Below are calculated values for 10 crystals that contain lead. The table gives the formation energy and volume per atom, computed with SevenNet-l3i5 in SevenNet. The mean atomic mass comes from the formula, not from the calculations.

| crystal | structure | formation energy (eV/atom) | volume per atom (Å³) | mean atomic mass (u) |
|---|---|---|---|---|
| CdFeNiPb | P4mm | 0.347 | 17.4 | 108.54 |
| Si2Sn3Pb3 | P3m1 | 0.277 | 35.1 | 129.24 |
| Si4PbC5 | R3m | 0.226 | 11.9 | 37.96 |
| SiGe2SnPb8 | I4/mmm | 0.166 | 31.6 | 162.47 |
| Lu2Zn4CoPb4 | Pmm2 | −0.122 | 22.0 | 136.29 |
| NbPb2BiO6 | Pmm2 | −1.611 | 17.8 | 81.23 |
| HfSnPb2O6 | Pmm2 | −1.975 | 14.4 | 80.76 |
| SrAl2PbO6 | R32 | −2.283 | 11.0 | 44.48 |
| ZrTiPb2O6 | Cm | −2.368 | 14.4 | 64.95 |
| SrZr3Pb2O9 | P4/mmm | −2.647 | 14.9 | 61.31 |

The volume per atom is largest for Si2Sn3Pb3 (35.1 Å³) and smallest for SrAl2PbO6 (11.0 Å³). In general, a larger volume per atom goes with a higher mean atomic mass.

SrZr3Pb2O9 and HfSnPb2O6 break the tendency. With 14.9 Å³, SrZr3Pb2O9 has a larger volume per atom than HfSnPb2O6, which has 14.4 Å³. Yet the mean atomic mass of SrZr3Pb2O9, 61.31 u, is lower than that of HfSnPb2O6, 80.76 u. The 3 crystals that contain tin have a mean volume per atom of 27.0 Å³. The others have a mean of 15.6 Å³.